The volume per atom, density and maximum zone-centre phonon frequency without LO shift of 14 crystals that contain gold were computed at the SevenNet-l3i5 level with SevenNet. The table below collects the results.

```
crystal        structure  volume per atom (Å³)  density (g/cm³)  max. phonon at Γ, no LO shift (cm⁻¹)
CoCu2Au            F-43m                13.368            11.89                                   181
InCu2Au            F-43m                16.101            11.32                                   141
Cu3Au7                C2                16.481            15.81                                   178
AuPtSi2           P2_1/m                17.066            10.90                                   377
CoAuAs2            P-3m1                17.084             9.86                                   239
ScZnAu6           P4/mmm                18.004            14.90                                   182
Zn2AuPtGe2          R-3m                18.766             9.85                                   150
InCoAu2Sn           P3m1                20.666            11.03                                   141
NaAu2        cubic Laves                21.031            10.97                                   186
InCoAu2Sb           P3m1                21.152            10.82                                   166
AlInAu      half-Heusler                21.818             8.59                                   148
LaAlAu          P6_3/mmc                24.814             8.09                                   227
AlAuSe2             P3m1                25.986             6.10                                   341
LaAu                Cmcm                28.137             9.91                                   101
```

Crystals with a larger volume per atom mostly had a lower density. One exception was NaAu2: its volume per atom was larger than that of CoAuAs2 (21.031 Å³ against 17.084 Å³), yet its density was higher (10.97 g/cm³ against 9.86 g/cm³). Its mean atomic mass of 139.0 u, against 101.4 u for CoAuAs2, made NaAu2 the denser crystal even though its volume per atom was larger. At 28.137 Å³, LaAu showed the largest volume per atom of the table. CoCu2Au showed the smallest volume per atom, at 13.368 Å³.